**Computed density, elastic constant C12, volume per atom and elastic constant C44 in crystals of two elements**

Calculations with PET-OMat-S, performed in UPET, provide the density, elastic constant C12, volume per atom and elastic constant C44 of the 14 crystals of two elements gathered in the following table.

\begin{tabular}{lrrrrr}
\hline
crystal & structure & density (g/cm³) & C12 (GPa) & volume per atom (Å³) & C44 (GPa) \\
\hline
Cu8Ru & I4/mmm & 9.260 & 87.8 & 12.1 & 86.31 \\
OsSi & P2\_13 & 13.156 & 191.8 & 13.8 & 139.55 \\
ZnO & wurtzite & 5.445 & 96.8 & 12.4 & 41.28 \\
MnSi & P2\_13 & 5.965 & 73.5 & 11.6 & 130.37 \\
In2Ni3 & R-3m & 8.699 & 87.8 & 15.5 & 36.95 \\
YCl3 & ReO3 type & 2.202 & 6.1 & 36.8 & 7.26 \\
Sn3As4 & P6\_3/m & 4.671 & 25.4 & 33.3 & 8.64 \\
Cr3In2 & R-3m & 7.801 & 140.1 & 16.4 & 28.34 \\
In2Rh & P4/mmm & 8.455 & 30.9 & 21.8 & 30.07 \\
GeO2 & P3\_221 & 4.024 & 18.3 & 14.4 & 34.72 \\
LiAg2 & CdI2 type & 7.299 & 49.1 & 16.9 & 16.14 \\
CoNi7 & Fm-3m & 9.052 & 155.8 & 10.8 & 132.28 \\
PtRu7 & Im-3m & 12.927 & 353.4 & 14.5 & 149.99 \\
ThFe2 & cubic Laves & 11.396 & 62.6 & 16.7 & 16.03 \\
\hline
\end{tabular}

In most cases, a crystal with a higher elastic constant C12 than another also has a higher elastic constant C44. Not every pair follows this pattern. Although Cr3In2 has a higher elastic constant C12 than MnSi, 140.1 GPa versus 73.5 GPa, its elastic constant C44 of 28.34 GPa is lower than that of MnSi, which is 130.37 GPa. A second exception concerns ThFe2 and GeO2. Although ThFe2 has the higher elastic constant C12 (62.6 GPa against 18.3 GPa), its elastic constant C44 is lower than that of GeO2 (16.03 GPa against 34.72 GPa). At one end of the range stands PtRu7, with an elastic constant C12 of 353.4 GPa, and at the other YCl3, with 6.1 GPa.